Selenium-doped crystals compared by substitution energy and maximum gap near the Fermi level

Below are 6 selenium-doped crystals with their substitution energy and maximum gap near the Fermi level. The values come from LDA calculations in Quantum ESPRESSO.

<table>
<tr><th>crystal</th><th>crystal structure</th><th>defect</th><th>substitution energy (eV)</th><th>max. gap near the Fermi level (eV)</th></tr>
<tr><td>Cs4BrCl3</td><td>Pmmm</td><td>Se-doped, cell of 32 atoms</td><td>3.4</td><td>3.5</td></tr>
<tr><td>BaCaCl2F2</td><td>P4mm</td><td>Se-doped, cell of 24 atoms</td><td>6.4</td><td>2.7</td></tr>
<tr><td>ZnS</td><td>P6_3mc</td><td>Se-doped, cell of 32 atoms</td><td>0.6</td><td>2.1</td></tr>
<tr><td>Al2AsP</td><td>P-4m2</td><td>Se-doped, cell of 32 atoms</td><td>0.2</td><td>1.0</td></tr>
<tr><td>AlGa4As3P2</td><td>R3m</td><td>Se-doped, cell of 30 atoms</td><td>0.4</td><td>0.7</td></tr>
<tr><td>Cs2Nb2I3Br3</td><td>Amm2</td><td>Se-doped, cell of 30 atoms</td><td>0.5</td><td>0.4</td></tr>
</table>

Where the maximum gap near the Fermi level is larger, the substitution energy is mostly higher too. Se-doped Al2AsP and Se-doped Cs2Nb2I3Br3 go against this: Se-doped Al2AsP has the larger maximum gap near the Fermi level (1.0 eV against 0.4 eV), yet its substitution energy is lower (0.2 eV against 0.5 eV). At 6.4 eV, the substitution energy of Se-doped BaCaCl2F2 is the highest in the table. That of Se-doped Al2AsP, 0.2 eV, is the lowest.

The defects are neutral, and their energies are for atoms exchanged with the pure elements.